For each of 7 crystals of space group I-42m, the lattice parameter a and minimum direct gap were calculated with rev-vdW-DF2 using VASP and are given in the table below.

```
crystal	a (Å)	minimum direct gap (eV)
Si3GeO8	4.093	4.006
Si3GeS8	4.808	1.324
ZnGa2S4	5.193	1.874
ZnCu2GeS4	5.317	0.278
TiZnCu2S4	5.369	0.778
Cu2WS4	5.417	1.750
AlPO4	5.455	5.463
```

Sorting by minimum direct gap gives no clear ordering of the lattice parameter a. Of all entries, AlPO4 has the largest minimum direct gap (5.463 eV). The smallest belongs to ZnCu2GeS4 (0.278 eV). Mean minimum direct gap: 0.935 eV for the 3 crystals that contain copper, 3.167 eV for the rest.